## Calculated values for crystals of three elements: density, mean nearest-neighbour distance and formation energy

Collected below are the density, mean nearest-neighbour distance and formation energy of 13 crystals of three elements, obtained from PBEsol calculations carried out with VASP 6.6.1.

| crystal | density (g/cm³) | mean nearest-neighbour distance (Å) | formation energy (eV/atom) |
|---|---|---|---|
| Hf3Nb2O10 (I4/mmm) | 9.41 | 2.16 | -3.14 |
| AlMoSi (P3_212) | 5.94 | 2.57 | -0.46 |
| Pt8Si5Ge3 (Cm) | 12.94 | 2.43 | -0.64 |
| Zn2SeS (F-43m) | 4.83 | 2.36 | -0.73 |
| In4Au3Sn2 (P3m1) | 9.98 | 2.84 | -0.23 |
| VMo3N4 (P-3m1) | 8.62 | 2.12 | -0.80 |
| TlFe3Te3 (P6_3/m) | 8.27 | 2.67 | -0.14 |
| FePtSi4 (R-3m) | 7.12 | 2.31 | -0.50 |
| Mg5TeSe4 (I4/m) | 4.40 | 2.68 | -1.16 |
| BiOF (P4/nmm) | 9.43 | 2.42 | -1.88 |
| CdHg3Te4 (P-4m2) | 7.36 | 2.82 | -0.20 |
| HfW3O8 (Pmmm) | 10.41 | 1.99 | -2.24 |
| Ni3IrSi8 (P4/mmm) | 6.06 | 2.35 | -0.50 |

A larger mean nearest-neighbour distance generally goes along with a higher formation energy in this table. Counter to this trend, the mean nearest-neighbour distance of Mg5TeSe4 (2.68 Å) is larger than that of FePtSi4 (2.31 Å), and yet the formation energy of Mg5TeSe4 (-1.16 eV/atom) is lower than that of FePtSi4 (-0.50 eV/atom). The 3 crystals that contain oxygen have a mean formation energy of -2.42 eV/atom, compared with -0.54 eV/atom for the rest. Of the crystals listed, TlFe3Te3 has the highest formation energy, at -0.14 eV/atom, and Hf3Nb2O10 the lowest, at -3.14 eV/atom. Consider Pt8Si5Ge3 and BiOF. Their mean nearest-neighbour distance is practically the same, 2.43 Å against 2.42 Å, but their formation energy is not, at -0.64 eV/atom against -1.88 eV/atom.